The 15 crystals of space group P1 that contain oxygen in the table come with their band gaps. These are PBE+D3(BJ) results from VASP 6.6.1. Mean atomic masses were not calculated. They were taken from the formulas.

```
crystal       band gap (eV)  mean atomic mass (u)
WBrCl3O                1.60                  64.3
Ba7Ti8O24              0.00                  44.3
TiO2                   1.30                  26.6
AgH8O4F                3.09                  14.2
H4C6NClO2              3.11                  11.3
H14C4N10Cl2O           4.13                   9.3
H8SO6                  3.01                   9.1
MgH16Cl2O8             3.78                   8.9
H3OF                   5.36                   7.6
H21ClO10               4.47                   6.8
H18SO8                 3.58                   6.6
H22CO11                2.78                   6.2
H23C2NO10              4.70                   6.1
H16CO7                 4.52                   5.8
H4CO                   4.59                   5.3
```

A larger band gap mostly goes with a lower mean atomic mass here. The tendency does not hold for H14C4N10Cl2O compared with H22CO11. H14C4N10Cl2O has the larger band gap, 4.13 eV against 2.78 eV. Its mean atomic mass of 9.3 u is still higher than the 6.2 u of H22CO11. Of all entries, H3OF has the largest band gap, 5.36 eV. Ba7Ti8O24 has the smallest one, 0.00 eV. Not every crystal here is known to be makeable. Calculations like these cannot settle that. Some exist only on paper.